### Screening of films that contain gallium by ionisation energy and minimum direct gap

For this screening we calculated the ionisation energy and minimum direct gap of 9 films that contain gallium using PBEsol as implemented in VASP, and the results are collected in the table.

| crystal | crystal structure | film | ionisation energy (eV) | minimum direct gap (eV) |
|---|---|---|---|---|
| Ga3In2As5(100) | C2 | 9.2 Å | 4.673 | 0.8 |
| AlGaIn2Sb4(11-20) | P3m1 | 11.2 Å | 4.764 | 0.9 |
| GaBSbAs(11-20) | R3m | 7.7 Å | 4.878 | 0.9 |
| AlGa2As2P(100) | I-4m2 | 5.9 Å | 5.221 | 0.6 |
| Al2GaN3(11-20) | P3m1 | 4.7 Å | 5.355 | 1.6 |
| Al2GaP3(010) | Imm2 | 5.8 Å | 5.529 | 0.7 |
| Li2Ga2S3O(11-20) | – | 8 Å, O at the surface | 5.768 | 2.2 |
| MgScGaO4(11-20) | R3m | 6.6 Å | 5.917 | 3.2 |
| GaPN2O(010) | Cm | 17.6 Å | 7.206 | 3.1 |

Crystals with a larger minimum direct gap mostly have a higher ionisation energy as well, though the trend is not strict. An exception to this trend shows up with AlGaIn2Sb4(11-20) and Al2GaP3(010). Although AlGaIn2Sb4(11-20) has the larger minimum direct gap of the two (0.9 eV against 0.7 eV), its ionisation energy is lower, at 4.764 eV against 5.529 eV. For the 3 entries that contain oxygen, the mean ionisation energy comes to 6.297 eV, while the remaining crystals average 5.070 eV.